**Maximum atomic spin moment and gap between filled and empty levels computed for phosphorus-doped crystals that contain oxygen**

This entry recorded the maximum atomic spin moment and gap between filled and empty levels of 8 phosphorus-doped crystals that contain oxygen. All values were calculated at the HSE06 level with the unnamed code. Structural relaxation had been carried out earlier with a different method, PBE.

```
crystal      crystal structure                                                              defect  max. spin moment of an atom (μB)  gap between filled and empty levels (eV)
ScAlO3                     R32                                           P-doped, cell of 40 atoms                              0.34                                       1.8
TiSi2O6                     C2                                           P-doped, cell of 36 atoms                              0.35                                       2.3
RbNaH2O2                    Pm    P-doped, +1% biaxial strain in the (001) plane, cell of 36 atoms                              0.08                                       1.7
MgZnCd2S2O2               Amm2                                           P-doped, cell of 32 atoms                              0.29                                       0.0
PbTiO3                    Cmm2  P-doped, −2.4% biaxial strain in the (110) plane, cell of 40 atoms                              0.33                                       1.2
La2O3                    P-3m1                                           P-doped, cell of 30 atoms                              0.50                                       0.0
Na2LiRh3O6                C2/m                                           P-doped, cell of 36 atoms                              0.15                                       1.0
LaGd3O6                     Pm                                           P-doped, cell of 30 atoms                              6.88                                       1.5
```

Sorting the crystals by gap between filled and empty levels left their values of maximum atomic spin moment without any clear pattern. P-doped LaGd3O6 showed the largest maximum atomic spin moment in the table (6.88 μB), while the smallest maximum atomic spin moment, 0.08 μB, was found for P-doped RbNaH2O2.